# Crystals of the Cu3Au type that contain chlorine compared by density and volume per atom

Calculations with PBE, run in the unnamed code, supplied the density and volume per atom of the 10 crystals of the Cu3Au type that contain chlorine collected in the table below. The mean atomic mass listed in the table is not a result of the calculations. It follows directly from the chemical formula.

| crystal | density (g/cm³) | volume per atom (Å³) | mean atomic mass (u) |
|---|---|---|---|
| Mg3Cl | 1.777 | 25.3 | 27.1 |
| Al3Cl | 2.346 | 20.6 | 29.1 |
| Si3Cl | 2.841 | 17.5 | 29.9 |
| CsCl3 | 3.164 | 31.4 | 59.8 |
| Ga3Cl | 4.551 | 22.3 | 61.2 |
| In3Cl | 5.555 | 28.4 | 95.0 |
| Sn3Cl | 5.937 | 27.4 | 97.9 |
| Zr3Cl | 5.941 | 21.6 | 77.3 |
| Cu3Cl | 6.641 | 14.1 | 56.5 |
| Tl3Cl | 8.546 | 31.5 | 162.1 |

In most cases, the crystals with the higher density are also the ones with the higher mean atomic mass. The trend does not always hold. Cu3Cl has a higher density than In3Cl (6.641 g/cm³ against 5.555 g/cm³), yet its mean atomic mass is lower: 56.5 u compared with 95.0 u.

Although its atoms are heavier, In3Cl is less dense than Cu3Cl. The reason is simply that they take up more room, with a volume per atom of 28.4 Å³ compared with 14.1 Å³. Of all the crystals listed, Tl3Cl has the highest density, namely 8.546 g/cm³, and Mg3Cl the lowest, namely 1.777 g/cm³.